Listed below are 11 films that contain nickel with their work function and density of states near the Fermi level, calculated in SIESTA at the optB88-vdW level. Before these calculations, all structures had been relaxed with PBE.

```
crystal         crystal structure    film  work function (eV)  DOS within 0.2 eV of the Fermi level (states/eV per atom)
NiPtTe2(10-10)              P-3m1  14.5 Å               4.759                                                       0.67
Ni3Sn4(110)                  C2/m  11.6 Å               4.376                                                       0.65
MnFeNi2(110)                 Pmmm   4.2 Å               4.391                                                       0.93
Ni3Ir(11-20)                 R-3m   5.2 Å               4.731                                                       2.16
CoNiSi4(100)                 C2/m  18.6 Å               4.974                                                       0.21
Ni3Sn(0001)              P6_3/mmc   4.3 Å               4.704                                                       1.46
NiRe3(0001)              P6_3/mmc   4.4 Å               5.084                                                       1.35
AlNiAg(110)                  I4mm  10.6 Å               4.626                                                       0.52
CoNiSiGe(001)              P2_1/m  17.8 Å               4.463                                                       0.56
Al2Ni(010)                 P2_1/m   4.2 Å               4.257                                                       0.54
Cd2Ni3Sn2(001)               C2/m   9.8 Å               4.209                                                       0.71
```

The table shows no clear relation between the density of states near the Fermi level and the work function. Of all entries, NiRe3(0001) has the largest work function (5.084 eV) and Cd2Ni3Sn2(001) the smallest work function (4.209 eV).